For this report, 14 crystals that contain arsenic were studied. Their formation energy, density, estimated Vickers hardness and Debye temperature, as calculated with SevenNet-0 in SevenNet 0.13.0, are shown in the table.

```
crystal                formation energy (eV/atom)  density (g/cm³)  estimated Vickers hardness (GPa)  elastic Debye temperature (K)
Al5InAs6 (Pmm2)                           -0.4512            3.964                               4.4                          312.3
AlGa2As3 (C222_1)                         -0.4045            4.569                               4.3                          290.2
Al3SbAs2 (Cm)                             -0.3828            3.832                               3.8                          291.0
Al2In3AsP4 (Cm)                           -0.3662            4.050                               4.4                          307.3
AlGaInAs3 (Cm)                            -0.3608            4.730                               3.5                          251.2
Al2In3As5 (Imm2)                          -0.3317            4.755                               3.3                          239.4
Ga5InAs5P (P1)                            -0.3276            4.992                               3.9                          260.6
AlIn2As3 (Cm)                             -0.3073            4.846                               3.2                          230.8
GaInAsP (I2_12_12_1)                      -0.2947            4.868                               3.8                          259.9
Al2In2SbAs3 (R3m)                         -0.2834            4.684                               3.0                          227.1
GaInSbAs (I2_12_12_1)                     -0.1921            5.314                               2.5                          189.0
GaIn4Sb2As3 (Cm)                          -0.1865            5.350                               2.3                          180.0
In6SbAs2P3 (P31m)                         -0.1840            5.037                               2.8                          206.9
In2SbAs (P-4m2)                           -0.1635            5.366                               2.0                          163.3
```

When the crystals are compared, those with a higher estimated Vickers hardness usually also show a higher Debye temperature, though there may be exceptions. Ga5InAs5P departs from this tendency: its estimated Vickers hardness is higher than that of Al3SbAs2 (3.9 GPa against 3.8 GPa), yet its Debye temperature is lower (260.6 K against 291.0 K). The 6 crystals that contain antimony have a mean estimated Vickers hardness of 2.7 GPa, while the others have a mean estimated Vickers hardness of 3.9 GPa.